**Calculated band gap and mean nearest-neighbour distance of crystals of space group I-4m2**

For 8 crystals of space group I-4m2, the band gap and mean nearest-neighbour distance were calculated with AM05, using SIESTA, and are summarised in the table. Measured band gaps are usually larger than those calculated with AM05.

| crystal | band gap (eV) | mean nearest-neighbour distance (Å) |
|---|---|---|
| Si2Sn | 0.26 | 2.500 |
| Al2In3N5 | 0.59 | 2.044 |
| Al2B3Sb5 | 0.25 | 2.393 |
| Al2In3P5 | 1.30 | 2.473 |
| GaSi | 0.00 | 2.575 |
| SiSn | 0.00 | 2.762 |
| Al2In3As5 | 0.40 | 2.567 |
| CaCoNiBi2 | 0.00 | 2.739 |

Crystals with a larger mean nearest-neighbour distance tend to have a smaller band gap, though not without exceptions. One departure from this is found for Al2In3As5 compared with Al2B3Sb5. The mean nearest-neighbour distance is larger for Al2In3As5 (2.567 Å against 2.393 Å), but the band gap is larger (0.40 eV against 0.25 eV). A similar mean nearest-neighbour distance does not imply a similar band gap: Si2Sn and Al2In3P5, with 2.500 Å and 2.473 Å, have a band gap of 0.26 eV and 1.30 eV, respectively. Steps down the group do not change the band gap monotonically, as the series Al2In3N5 0.59 eV, Al2In3P5 1.30 eV, Al2In3As5 0.40 eV shows. Among the 3 crystals that contain indium, the band gap averages 0.76 eV, against 0.10 eV among the others.